Volume per atom and density in a set of crystals that contain tin

This table covers volume per atom and density for 10 crystals that contain tin. The numbers come from calculations. They were run in SevenNet with SevenNet-l3i5.

| crystal | volume per atom (Å³) | density (g/cm³) |
|---|---|---|
| TiSn3O8 (C222) | 13.619 | 5.4 |
| ZnCuSn2O6 (R3) | 11.817 | 6.5 |
| Zr3SnO8 (Pm-3m) | 11.400 | 6.3 |
| Si11Sn (R3) | 21.458 | 2.8 |
| Hf2SnO6 (C222) | 24.955 | 4.2 |
| CuAu2Sn3 (P-3m1) | 22.283 | 10.1 |
| Cd2SnO4 (spinel) | 14.506 | 6.7 |
| Ba3HfSn2O9 (P4/mmm) | 14.736 | 7.3 |
| SiGeSn2O6 (R3) | 14.905 | 4.8 |
| YbWSnO6 (P4mm) | 13.845 | 7.6 |

Among these crystals, Hf2SnO6 has the largest volume per atom. Zr3SnO8 has the smallest one. There is no clear trend between the volume per atom and the density. High and low values are mixed. Density in g/cm³ equals 1.6605 times the mean atomic mass over the volume per atom. The mass is in u. The volume is in Å³.